The band gap, mean nearest-neighbour distance and density of some crystals of space group C2

Below are 14 crystals of space group C2. Their band gap, mean nearest-neighbour distance and density come from calculations with r2SCAN in VASP.

| crystal | band gap (eV) | mean nearest-neighbour distance (Å) | density (g/cm³) |
|---|---|---|---|
| HfTi3Si4Ge4 | 0.000 | 2.574 | 6.512 |
| HfTaN2 | 0.000 | 2.181 | 14.470 |
| ZrHf5S2 | 0.000 | 2.442 | 10.480 |
| ZrTiSi3Ge | 0.000 | 2.618 | 5.191 |
| V4Pd5Pt3 | 0.000 | 2.661 | 12.816 |
| Al3GaRu2 | 0.196 | 2.564 | 7.095 |
| ZrSeS | 0.430 | 2.612 | 4.439 |
| Ba3CaPd2O6 | 0.737 | 2.209 | 6.381 |
| Al3Ga3In2As8 | 0.927 | 2.475 | 4.807 |
| Cu2GePbSe2S2 | 1.064 | 2.375 | 5.763 |
| Zn2Ge2AsP3 | 1.348 | 2.352 | 4.493 |
| AlGa2P3 | 1.888 | 2.362 | 3.532 |
| ZrSnO4 | 3.273 | 1.944 | 3.066 |
| La3Y3Nb2O14 | 3.312 | 2.115 | 5.909 |

3 crystals in the table contain oxygen. Their mean band gap is 2.441 eV. The other crystals have a mean band gap of 0.532 eV. In most cases, a larger band gap goes with a lower density. There may be exceptions. La3Y3Nb2O14 and ZrSeS go against this trend. The band gap of La3Y3Nb2O14 is larger (3.312 eV against 0.430 eV). But its density is higher (5.909 g/cm³ against 4.439 g/cm³).